# Crystals that contain cadmium: mean nearest-neighbour distance, formation energy, maximum atomic spin moment and effective electron mass

Listed below are 6 crystals that contain cadmium together with their mean nearest-neighbour distance, formation energy, maximum atomic spin moment and effective electron mass. All values were calculated with r2SCAN using the unnamed code.

```
crystal    structure  mean nearest-neighbour distance (Å)  formation energy (eV/atom)  max. spin moment of an atom (μB)  electron mass (mₑ)
V2MnCdO7          C2                                1.789                     -2.2996                              4.05               1.960
MnCd3Te4       P-43m                                2.781                     -0.5718                              4.53               0.094
MnCd3Se4        Pmm2                                2.596                     -0.8084                              4.30               0.141
MnCd3Te4        Pmm2                                2.787                     -0.5759                              4.39               0.147
La2MnCdO6         R3                                2.042                     -2.7139                              2.67               1.511
MnCd3S4         Pmm2                                2.480                     -0.9016                              4.20               0.209
```

The order by formation energy and the order by maximum atomic spin moment are identical for all crystals in the table. The maximum atomic spin moment increases at every step down the group in the series MnCd3S4 4.20 μB, MnCd3Se4 4.30 μB, MnCd3Te4 (Pmm2) 4.39 μB. For MnCd3Te4 (P-43m), a maximum atomic spin moment of 4.53 μB is calculated, which is the largest in the table. The smallest maximum atomic spin moment is that of La2MnCdO6, 2.67 μB.